**Computed mean nearest-neighbour distance, longitudinal speed of sound and estimated Vickers hardness for crystals that contain gallium**

Here are the mean nearest-neighbour distance, longitudinal speed of sound and estimated Vickers hardness I calculated for 9 crystals that contain gallium, using MACE-MPA-0 as implemented in MACE.

```
crystal      structure  mean nearest-neighbour distance (Å)  longitudinal speed of sound (km/s)  estimated Vickers hardness (GPa)
Al2GaInP2N2         Pm                                2.086                               6.063                               5.9
GaB5Sb2As4          Cm                                2.144                               5.580                               7.0
AlGaSbP            R3m                                2.459                               5.011                               4.5
GaAlAs2            R3m                                2.478                               5.257                               5.2
Ga2InAs2P        I-4m2                                2.485                               4.617                               4.6
Al3Ga2InAs6       P31m                                2.498                               4.935                               4.5
AlGaSbAs           R3m                                2.535                               4.507                               4.2
GaIn2As2P         P3m1                                2.548                               4.286                               3.8
AlGa2In3Sb6       P31m                                2.728                               3.739                               3.2
```

The longitudinal speed of sound ranges from 3.739 km/s for AlGa2In3Sb6 up to 6.063 km/s for Al2GaInP2N2. The mean nearest-neighbour distance tends to move opposite to the longitudinal speed of sound, in the sense that crystals whose longitudinal speed of sound is higher mostly have a smaller mean nearest-neighbour distance. GaAlAs2 and AlGaSbP go against the trend. With a longitudinal speed of sound of 5.257 km/s, GaAlAs2 lies above AlGaSbP at 5.011 km/s, while its mean nearest-neighbour distance is larger, at 2.478 Å against 2.459 Å.